Computed density and volume per atom: crystals that contain gallium

For this exercise we took 15 crystals that contain gallium and calculated their density and volume per atom with PET-MAD-S 1.6, using UPET. The results are in the table.

| crystal | density (g/cm³) | volume per atom (Å³) |
|---|---|---|
| AlGa3As2P2 (Cmm2) | 4.3 | 21.560 |
| GaIn2AsP2 (Cm) | 4.9 | 24.625 |
| GaP (NiAs type) | 4.9 | 17.000 |
| Sc3GaN4 (I4/mmm) | 5.0 | 10.925 |
| GaB3As4 (P-43m) | 5.3 | 15.809 |
| GaInSbAs (Cm) | 5.5 | 28.710 |
| V2GaP (P6_3/mmc) | 5.8 | 14.569 |
| Rb2GaAuH6 (Fm-3m) | 5.9 | 12.582 |
| Ga3InAs2N2 (Pm) | 6.0 | 17.500 |
| AlGaIn2N4 (I-4) | 6.1 | 13.025 |
| AlGa2Sb2As (I-4m2) | 6.1 | 21.840 |
| Ga3InN4 (P3m1) | 6.4 | 12.387 |
| Ga2InN3 (Cm) | 6.5 | 12.673 |
| Ga2BSb2As (I-4m2) | 6.7 | 19.482 |
| Ga2Pt (I4/mcm) | 11.4 | 16.283 |

Of all the crystals, Ga2Pt had the highest density (11.4 g/cm³), while AlGa3As2P2 had the lowest (4.3 g/cm³). In this set of crystals, the density told us little about the volume per atom. We saw no clear pattern between them. The density of a crystal is its mean atomic mass over its volume per atom. We took the mass in u and the volume in Å³, then multiplied the quotient by 1.6605 to express the density in g/cm³. We split the table into two groups. The 4 crystals that contain phosphorus had a mean density of 5.0 g/cm³, and the rest had a mean of 6.4 g/cm³.